### Calculated elastic constant C11, volume per atom and formation energy of crystals that contain sulfur

For 10 crystals that contain sulfur, the elastic constant C11, volume per atom and formation energy were calculated with MACE-MPA-0+D3(BJ) using MACE, and the results are collected below.

```
crystal            C11 (GPa)  volume per atom (Å³)  formation energy (eV/atom)
In4TeSeS2 (P3m1)        60.3                 29.83                      -0.471
Cd4Hg2SeS5 (P3m1)       76.7                 26.16                      -0.500
KNbS3 (R3m)             77.5                 23.20                      -1.057
Ga3InSe2S2 (P3m1)       85.5                 24.69                      -0.619
Mg2Zn4Se5S (P3m1)       90.5                 23.36                      -0.883
Sn2Se3S (P3m1)          98.3                 24.96                      -0.439
Ga2SeS (P3m1)          103.7                 23.38                      -0.658
TiSn2Se3S3 (P3m1)      121.2                 22.50                      -0.712
TiSnSeS3 (P3m1)        121.9                 21.62                      -0.881
WSeS (P6_3mc)          213.8                 19.46                      -0.757
```

The volume per atom is usually smaller where the elastic constant C11 is higher. The trend does not hold for Sn2Se3S and KNbS3, among others: Sn2Se3S has the higher elastic constant C11 of the two (98.3 GPa against 77.5 GPa) but a larger volume per atom (24.96 Å³ against 23.20 Å³). The volume per atom is largest for In4TeSeS2, at 29.83 Å³, and smallest for WSeS, at 19.46 Å³.